Table of band gap and shortest interatomic distance for crystals of space group R-3m

Below are 14 crystals of space group R-3m. For each, the table gives band gap and shortest interatomic distance as calculated with PBEsol in the unnamed plane-wave code.

```
crystal   band gap (eV)  shortest distance (Å)
NbZn3Ga3           0.00                   2.69
K2Sn2O3            0.98                   2.04
Sb                 0.00                   2.91
As                 0.00                   2.52
Cd                 0.00                   3.02
TlBiTe2            0.20                   3.14
NaYS2              2.14                   2.72
Bi                 0.00                   3.06
Li                 0.00                   3.05
Re                 0.00                   2.73
CrPdO2             0.00                   1.95
LuAgSe2            1.49                   2.80
Hf3N4              0.98                   2.02
Zr3N4              0.99                   2.04
```

Shortest interatomic distance ranges from 1.95 Å for CrPdO2 to 3.14 Å for TlBiTe2. Sorting by shortest interatomic distance does not put the band gap in any clear order. The shortest interatomic distance is almost equal for NbZn3Ga3 (2.69 Å) and NaYS2 (2.72 Å). The band gap is not: 0.00 eV against 2.14 eV.

PBEsol usually gives band gaps below the measured values.